Films with (001) faces that contain molybdenum: calculated surface energy and mean nearest-neighbour distance

The table lists the surface energy and mean nearest-neighbour distance of 10 films with (001) faces that contain molybdenum. All values were calculated with MACE-MPA-0 in MACE 0.3.16.

| crystal | crystal structure | film | surface energy (J/m²) | mean nearest-neighbour distance (Å) |
|---|---|---|---|---|
| W2Mo5(001) | C2/m | 10.3 Å | 3.4 | 2.6428 |
| Ni4Mo(001) | I4/m | 5.3 Å | 2.7 | 2.5233 |
| ZnMoO4(001) | P2/c | 9.7 Å | 0.5 | 1.8395 |
| MoP4(001) | C2/c | 10.8 Å | 0.9 | 2.2319 |
| W2Mo(001) | I4/mmm | 9.4 Å | 4.0 | 2.7100 |
| Nb2W3Mo2(001) | C2/m | 14.0 Å | 3.6 | 2.6938 |
| MnMoO4(001) | P2/c | 5.0 Å | 0.6 | 1.8365 |
| PtMo(001) | Pmma | 9.8 Å | 2.2 | 2.7222 |
| W2MoSi6(001) | Fmmm | 6.8 Å | 2.0 | 2.5486 |
| Co2MoB4(001) | Immm | 12.3 Å | 2.5 | 1.9291 |

In most cases, a larger mean nearest-neighbour distance goes with a higher surface energy. PtMo(001) runs against this tendency when compared with W2Mo5(001). Its mean nearest-neighbour distance is larger, with 2.7222 Å as opposed to 2.6428 Å. Its surface energy, however, is lower, with 2.2 J/m² as opposed to 3.4 J/m². PtMo(001) shows the largest mean nearest-neighbour distance in the table, with 2.7222 Å. MnMoO4(001) lies at the other end, with 1.8365 Å. W2Mo(001) and PtMo(001) have nearly the same mean nearest-neighbour distance, 2.7100 Å and 2.7222 Å. Their surface energies differ clearly, at 4.0 J/m² and 2.2 J/m².